Using VASP 6.6.1 with SOGGA, we computed the lattice parameter a and effective electron mass of 6 crystals of space group I-4, and the table reports the results.

| crystal | a (Å) | electron mass (mₑ) |
|---|---|---|
| In4SeC2S | 5.59 | 0.055 |
| NaGa2AgTe4 | 6.55 | 0.098 |
| NaGa2AgSe4 | 6.19 | 0.120 |
| CaMgGaAgSe4 | 6.11 | 0.162 |
| Al4SeC2S | 5.09 | 0.301 |
| LaYV2O8 | 5.08 | 1.978 |

The effective electron mass ranges from 0.055 mₑ for In4SeC2S to 1.978 mₑ for LaYV2O8. The effective electron mass and the lattice parameter a broadly move in opposite directions: a larger effective electron mass usually goes with a smaller lattice parameter a. An example that departs from the trend is NaGa2AgSe4. Its effective electron mass of 0.120 mₑ lies above the 0.055 mₑ of In4SeC2S, yet its lattice parameter a is larger: 6.19 Å against 5.59 Å.